### Calculated estimated Vickers hardness, longitudinal speed of sound, mean nearest-neighbour distance and transverse speed of sound for crystals that contain phosphorus

This brief covers 12 crystals that contain phosphorus. The estimated Vickers hardness, longitudinal speed of sound, mean nearest-neighbour distance and transverse speed of sound in the table come from my PET-OMat-S calculations in UPET 0.3.1.

| crystal | estimated Vickers hardness (GPa) | longitudinal speed of sound (km/s) | mean nearest-neighbour distance (Å) | transverse speed of sound (km/s) |
|---|---|---|---|---|
| Ga6P5N (P31m) | 8.19 | 6.053 | 2.2145 | 3.6 |
| Al3AsP2 (P3m1) | 6.70 | 6.998 | 2.3988 | 4.0 |
| Ga3AsPN (P3m1) | 6.34 | 5.277 | 2.1983 | 2.9 |
| Ga4SbP3 (P6_3mc) | 6.22 | 5.151 | 2.4285 | 3.0 |
| Al2InP3 (Cmc2_1) | 6.20 | 6.323 | 2.4119 | 3.6 |
| Ga3InSbP3 (Pmm2) | 5.17 | 4.758 | 2.4577 | 2.7 |
| Al2In3As4P (Cm) | 4.74 | 4.634 | 2.5011 | 2.6 |
| Al2In3As3P2 (R3m) | 4.72 | 4.770 | 2.5184 | 2.7 |
| GaIn4As3P2 (Imm2) | 4.55 | 4.334 | 2.5406 | 2.5 |
| Al6Sb5P (Pm) | 4.46 | 4.846 | 2.5903 | 2.8 |
| In5As2P3 (I-4m2) | 4.38 | 4.344 | 2.6080 | 2.4 |
| In2AsP (P-4m2) | 4.32 | 4.274 | 2.6154 | 2.4 |

Crystals with a higher estimated Vickers hardness mostly have a smaller mean nearest-neighbour distance, though not in every case. Compare Ga6P5N with Ga3AsPN: Ga6P5N has the higher estimated Vickers hardness (8.19 GPa versus 6.34 GPa), but a mean nearest-neighbour distance (2.2145 Å) that is larger than that of Ga3AsPN (2.1983 Å).